**Computed density of states near the Fermi level and mean nearest-neighbour distance for crystals that contain mercury**

For 8 crystals that contain mercury, the density of states near the Fermi level and mean nearest-neighbour distance were calculated with r2SCAN+SOC using the unnamed code, and the results are given in the following table. The mean atomic mass did not come from the calculations. It was obtained directly from the formula of each crystal.

```
crystal,structure,DOS within 0.2 eV of the Fermi level (states/eV per atom),mean atomic mass (u),mean nearest-neighbour distance (Å)
Na2MgHg,P6_3/mmc,0.460,68,3.02
Cd3HgO4,Pm-3m,0.107,75,2.37
Li2HgBi,F-43m,0.654,106,3.10
CdHgTeS,P4/mmm,0.212,118,2.87
InHg,R-3m,0.418,158,3.02
AlCu5Hg2,I4/mmm,0.244,93,2.57
HgPbTeS,P4/mmm,0.356,142,2.94
HgGeTeS,P4/mmm,0.239,108,2.85
```

Crystals with a higher density of states near the Fermi level tended to have a larger mean nearest-neighbour distance as well. Compared with CdHgTeS, AlCu5Hg2 had a higher density of states near the Fermi level, 0.244 states/eV per atom against 0.212 states/eV per atom, and yet a smaller mean nearest-neighbour distance, 2.57 Å against 2.87 Å, contrary to the tendency. No crystal in the table exceeded Li2HgBi in density of states near the Fermi level (0.654 states/eV per atom), and none fell below Cd3HgO4 (0.107 states/eV per atom).